### Calculated minimum direct gap and formation energy of crystals that contain lead

For 7 crystals that contain lead, minimum direct gap and formation energy were calculated with r2SCAN, using VASP.

| crystal | structure | minimum direct gap (eV) | formation energy (eV/atom) |
|---|---|---|---|
| BaPbF4 | R-3m | 5.358 | −3.40 |
| ZrTiPb2O6 | I4mm | 3.034 | −2.66 |
| Zr2HfPb3O9 | Cmmm | 2.889 | −2.75 |
| Cs2Pb2Br3Cl3 | Pmm2 | 2.241 | −1.67 |
| CsPbBrCl2 | P4/mmm | 2.128 | −1.70 |
| Pb4Te2SeS | P3m1 | 1.234 | −0.43 |
| Pb8Se5S3 | Pmmm | 0.587 | −0.67 |

Crystals with a higher formation energy mostly have a smaller minimum direct gap. Compare ZrTiPb2O6 and Zr2HfPb3O9: the formation energy is higher for ZrTiPb2O6 (−2.66 eV/atom, against −2.75 eV/atom), but the minimum direct gap is larger (3.034 eV, against 2.889 eV). Pb4Te2SeS has the highest formation energy in the table, −0.43 eV/atom, and BaPbF4 the lowest, −3.40 eV/atom.